The entries in the table are the substitution energy and change in volume per atom of 10 germanium-doped crystals that contain arsenic, computed with SevenNet-l3i5 in SevenNet.

```json
[
  {"crystal": "PbAs2O6", "crystal structure": "P-31m", "defect": "Ge-doped, cell of 27 atoms", "substitution energy (eV)": -0.46, "change in volume (%)": -1.9},
  {"crystal": "Ga3In2Sb2As3", "crystal structure": "R3m", "defect": "Ge-doped, cell of 30 atoms", "substitution energy (eV)": 0.12, "change in volume (%)": -1.6},
  {"crystal": "AlInSbAs", "crystal structure": "P3m1", "defect": "Ge-doped, cell of 36 atoms", "substitution energy (eV)": 0.81, "change in volume (%)": -0.7},
  {"crystal": "Ga3As2P", "crystal structure": "Cm", "defect": "Ge-doped, cell of 24 atoms", "substitution energy (eV)": 0.82, "change in volume (%)": 0.3},
  {"crystal": "GaAlAs2", "crystal structure": "R3m", "defect": "Ge-doped, cell of 28 atoms", "substitution energy (eV)": 0.87, "change in volume (%)": 0.3},
  {"crystal": "GaInAsP", "crystal structure": "R3m", "defect": "Ge-doped, cell of 28 atoms", "substitution energy (eV)": 0.92, "change in volume (%)": 1.2},
  {"crystal": "LiBeAs", "crystal structure": "P4/nmm", "defect": "Ge-doped, cell of 24 atoms", "substitution energy (eV)": 0.93, "change in volume (%)": 0.1},
  {"crystal": "AlGaIn2As4", "crystal structure": "R3m", "defect": "Ge-doped, cell of 32 atoms", "substitution energy (eV)": 1.15, "change in volume (%)": 0.4},
  {"crystal": "Al4AsP3", "crystal structure": "R3m", "defect": "Ge-doped, cell of 32 atoms", "substitution energy (eV)": 1.35, "change in volume (%)": 0.1},
  {"crystal": "Al4As3P", "crystal structure": "R3m", "defect": "Ge-doped, cell of 32 atoms", "substitution energy (eV)": 1.53, "change in volume (%)": 1.5}
]
```

The substitution energy and the change in volume per atom go roughly hand in hand: a higher substitution energy usually comes with a larger change in volume per atom. Ge-doped Al4AsP3 and Ge-doped GaInAsP go against this trend. Ge-doped Al4AsP3 has the higher substitution energy of the two (1.35 eV against 0.92 eV), yet its change in volume per atom, 0.1 %, is smaller than that of Ge-doped GaInAsP, 1.2 %. A further exception is found for Ge-doped LiBeAs and Ge-doped Ga3As2P. The substitution energy of Ge-doped LiBeAs is higher (0.93 eV against 0.82 eV), yet its change in volume per atom is smaller (0.1 % against 0.3 %).

We treat the defects as neutral and give their energies for the exchange of atoms with the pure elements.